The table below lists the minimum direct gaps of 11 crystals of three elements, calculated with HSE06@PBE in GPAW. The crystal structures used here had been relaxed beforehand with r2SCAN. The mean atomic mass column needs no calculation, since it is fixed by the formula of each crystal.

| crystal | structure | mean atomic mass (u) | minimum direct gap (eV) |
|---|---|---|---|
| CdHgS2 | Cm | 94.3 | 1.178 |
| Cd6TeS5 | C2 | 80.2 | 1.645 |
| Hf5SiN8 | F-43m | 73.8 | 2.292 |
| MgZn3S4 | Pm | 43.6 | 3.530 |
| Hf3SnO8 | P2/m | 65.2 | 4.986 |
| Na3NbO8 | I-42m | 24.2 | 5.081 |
| Y4SiO8 | C2/m | 39.4 | 5.282 |
| LuTa3O9 | P2_1/m | 66.3 | 5.450 |
| YAlO3 | P6_3/mmc | 32.8 | 5.749 |
| ZrGeO4 | I4_1/a | 38.0 | 6.130 |
| BaCO3 | R3m | 39.5 | 6.674 |

- In this set, a higher mean atomic mass generally comes with a smaller minimum direct gap, although the relation is not strict.
- The rule does not hold for every pair. Although BaCO3 has the higher mean atomic mass (39.5 u, compared with 24.2 u for Na3NbO8), its minimum direct gap of 6.674 eV is larger than the 5.081 eV of Na3NbO8.
- Averaged over the 7 crystals that contain oxygen, the minimum direct gap is 5.622 eV. For the remaining crystals the mean is 2.161 eV.
- CdHgS2 and BaCO3 mark the lower and upper limits of the minimum direct gap, with 1.178 eV and 6.674 eV respectively.